Band gap and effective electron mass of crystals that contain germanium

The table below holds calculated values of band gap and effective electron mass for 13 crystals that contain germanium. All of them come from rVV10 runs in the unnamed plane-wave code.

| crystal | band gap (eV) | electron mass (mₑ) |
|---|---|---|
| Ge2Sn2Te3S3 (P2_1) | 0.3 | 0.429 |
| GeSn3O4 (P4mm) | 0.7 | 0.294 |
| Sr2GeSnF8 (P4mm) | 3.7 | 0.719 |
| Ge2Pb2TeSe2S (Pm) | 0.4 | 0.347 |
| HfTi2Ge3O9 (P4mm) | 1.5 | 0.432 |
| GeBi2Te4 (R-3m) | 0.5 | 0.123 |
| Ge2SeS (P2_1/c) | 1.1 | 0.326 |
| HfGe3Sn2O9 (P4mm) | 1.5 | 0.515 |
| ZnGe2H6 (P2_1/c) | 2.3 | 0.427 |
| Pd2SiGeS6 (Cm) | 1.0 | 0.452 |
| GeO (Cmce) | 1.8 | 0.385 |
| GeBi3SbTe7 (P3m1) | 0.3 | 0.119 |
| GeF4 (C2/c) | 5.0 | 0.709 |

Ge2Sn2Te3S3 and ZnGe2H6 match closely in effective electron mass, 0.429 mₑ against 0.427 mₑ, but not in band gap, 0.3 eV against 2.3 eV. A larger effective electron mass tends to go with a larger band gap.

Compare Ge2Sn2Te3S3 with Ge2SeS: Ge2Sn2Te3S3 has the larger effective electron mass (0.429 mₑ versus 0.326 mₑ) but the smaller band gap (0.3 eV versus 1.1 eV). The 4 crystals that contain tellurium have a mean band gap of 0.4 eV, the others one of 2.1 eV.